Below are the electron affinity and ionisation energy of 8 films with (11-20) faces that contain phosphorus. Each value comes from an r2SCAN calculation carried out in VASP. All structures had been relaxed with PBEsol before the properties were calculated with a different method.

| crystal | crystal structure | film | electron affinity (eV) | ionisation energy (eV) |
|---|---|---|---|---|
| Al2SbP(11-20) | R3m | 6.2 Å | 5.2 | 5.263 |
| In2PN(11-20) | R3m | 7.6 Å | 4.5 | 5.345 |
| AlGa4P5(11-20) | R3m | 7.7 Å | 4.2 | 5.691 |
| Al4GaSb4P(11-20) | R3m | 8.5 Å | 4.2 | 5.137 |
| Ga2PN(11-20) | P3m1 | 7.0 Å | 4.1 | 5.514 |
| AlGa3As2P2(11-20) | R3m | 3.9 Å | 3.7 | 5.742 |
| Al5As2P3(11-20) | R3m | 3.9 Å | 3.7 | 6.128 |
| Ga4InP5(11-20) | R3m | 3.9 Å | 3.7 | 5.768 |

Crystals with a larger electron affinity tend to have a lower ionisation energy. One exception is In2PN(11-20), which has a larger electron affinity than Al4GaSb4P(11-20) (4.5 eV against 4.2 eV) but a higher ionisation energy (5.345 eV against 5.137 eV). The highest ionisation energy belongs to Al5As2P3(11-20) (6.128 eV) and the lowest to Al4GaSb4P(11-20) (5.137 eV).